# Numerical results for crystals that contain lead: longitudinal speed of sound and shear modulus

The table lists the calculated longitudinal speed of sound and shear modulus of 14 crystals that contain lead. All values were obtained with PET-OMat-S in UPET.

```
crystal        structure  longitudinal speed of sound (km/s)  shear modulus (GPa)
Si4GePbN8            I-4                                8.11                  110
Si5Ge4PbC2            Cm                                5.66                   54
ScVPb2O6          P4/mmm                                5.24                   52
ThIrPb             P-62m                                3.59                   50
ZnWPb2O6           Fm-3m                                4.50                   41
MgPbSeS           P4/mmm                                4.08                   32
Ge7Pb               Pmm2                                4.02                   32
Zn3GaNi3Pb          Amm2                                3.67                   26
Ge11Pb5             P3m1                                3.33                   21
Mg2Pb       antifluorite                                3.39                   21
NiPb2               Pnnm                                2.60                   18
Li2InPb          Heusler                                2.71                   15
CoCu2PbSe4         I-42m                                3.39                   12
Cu2PbS2           I4/mmm                                3.35                   10
```

In the table, the longitudinal speed of sound of Si4GePbN8 (8.11 km/s) is the highest, and that of NiPb2 (2.60 km/s) the lowest. Ordering the crystals by shear modulus shows that the longitudinal speed of sound is generally higher where the shear modulus is higher. NiPb2 and Cu2PbS2 depart from this tendency. The shear modulus of NiPb2 is higher (18 GPa against 10 GPa), but its longitudinal speed of sound is lower (2.60 km/s against 3.35 km/s).